Computed values of minimum direct gaps for crystals that contain antimony

For this report I calculated the minimum direct gaps of 9 crystals that contain antimony with PBEsol, using Quantum ESPRESSO 7.5, and the results are collected in the table. Unlike the other columns, the mean atomic mass comes from the formula and not from the calculations.

| crystal | minimum direct gap (eV) | mean atomic mass (u) |
|---|---|---|
| Al4InSb2As3 (R3m) | 0.38 | 69.1 |
| Sb6C5O5 (Cm) | 0.41 | 54.4 |
| IrSb3 (Im-3) | 0.17 | 139.4 |
| Mg3SbN (Pm-3m) | 0.96 | 41.7 |
| Al4SbAs3 (Amm2) | 0.71 | 56.8 |
| Al2Ga3Sb5 (Imm2) | 0.49 | 87.2 |
| B5SbAs4 (R3m) | 1.68 | 47.5 |
| Sb3N5 (Cmcm) | 0.39 | 54.4 |
| Ga4SbAs2P3 (Cm) | 0.55 | 64.3 |

In general I found that a higher mean atomic mass goes together with a smaller minimum direct gap, but not in every case. I noticed at least one case that does not fit. With 64.3 u, the mean atomic mass of Ga4SbAs2P3 is higher than the 54.4 u of Sb3N5, but the minimum direct gap of Ga4SbAs2P3 is larger, at 0.55 eV against 0.39 eV. I found the largest minimum direct gap for B5SbAs4, at 1.68 eV, while the smallest belongs to IrSb3, at 0.17 eV.